PBEsol calculations in GPAW gave the lattice parameter a, density of states near the Fermi level and product of resistivity and mean free path listed here for 16 crystals of the Cu3Au type.

| crystal | a (Å) | DOS within 0.2 eV of the Fermi level (states/eV per atom) | resistivity × mean free path (×10⁻¹⁶ Ω m²) |
|---|---|---|---|
| NbZn3 | 3.875 | 0.3 | 14.6 |
| ScAl3 | 4.075 | 0.3 | 13.2 |
| LuAl3 | 4.151 | 0.3 | 12.4 |
| NbIr3 | 3.878 | 0.4 | 12.2 |
| NaPb3 | 4.841 | 0.5 | 9.5 |
| ZrAl3 | 4.072 | 0.4 | 9.5 |
| TiZn3 | 3.854 | 0.8 | 9.1 |
| AgW3 | 3.969 | 0.6 | 8.1 |
| ZrIr3 | 3.929 | 0.7 | 7.7 |
| AgMo3 | 3.945 | 0.6 | 7.4 |
| HfRh3 | 3.903 | 0.9 | 7.1 |
| TiRh3 | 3.809 | 0.9 | 6.9 |
| CuPt3 | 3.846 | 0.8 | 6.8 |
| AgPt3 | 3.942 | 0.9 | 6.7 |
| AuPt3 | 3.964 | 1.0 | 6.2 |
| Al3Cu | 3.900 | 0.4 | 6.1 |

NbZn3 has the largest product of resistivity and mean free path in the table, 14.6 ×10⁻¹⁶ Ω m², and Al3Cu the smallest product of resistivity and mean free path, 6.1 ×10⁻¹⁶ Ω m². In most cases, a crystal with a larger product of resistivity and mean free path has a lower density of states near the Fermi level. TiZn3 goes against this: its product of resistivity and mean free path is larger than that of Al3Cu (9.1 ×10⁻¹⁶ Ω m² against 6.1 ×10⁻¹⁶ Ω m²), yet its density of states near the Fermi level is higher (0.8 states/eV per atom against 0.4 states/eV per atom). Crystals that contain platinum (3 in the table) average 6.6 ×10⁻¹⁶ Ω m² in product of resistivity and mean free path, the rest 9.5 ×10⁻¹⁶ Ω m². With one element replaced by the next in its group, the product of resistivity and mean free path goes down each time: CuPt3 6.8 ×10⁻¹⁶ Ω m², AgPt3 6.7 ×10⁻¹⁶ Ω m², AuPt3 6.2 ×10⁻¹⁶ Ω m².